Crystals that contain tin: calculated effective hole mass, band gap and effective electron mass

This table collects our PBE results for the effective hole mass, band gap and effective electron mass of 10 crystals that contain tin. We run all calculations in VASP 6.6.1.

| crystal | structure | hole mass (mₑ) | band gap (eV) | electron mass (mₑ) |
|---|---|---|---|---|
| GeSn3Bi4O14 | R-3m | 2.49 | 2.66 | 0.40 |
| Si2GeSnO8 | Immm | 1.38 | 2.13 | 0.29 |
| BaTiSnPbO6 | Pm | 1.52 | 2.01 | 0.51 |
| Ta2Sn2Pb4O13 | Imm2 | 1.33 | 1.50 | 0.35 |
| GeSnO3 | C2/c | 1.27 | 1.39 | 0.40 |
| Hf5SnN8 | F-43m | 0.58 | 0.91 | 0.37 |
| Ti5SnN8 | R-3m | 0.59 | 0.75 | 0.48 |
| Sc2Sn2Te4Se | Cm | 0.24 | 0.59 | 0.91 |
| PtSnSe4 | Imma | 0.56 | 0.35 | 0.38 |
| BaAl2SnO6 | R32 | 1.21 | 0.31 | 0.18 |

We find no clear link between effective hole mass and effective electron mass here. Band gaps calculated with PBE usually come out smaller than measured band gaps.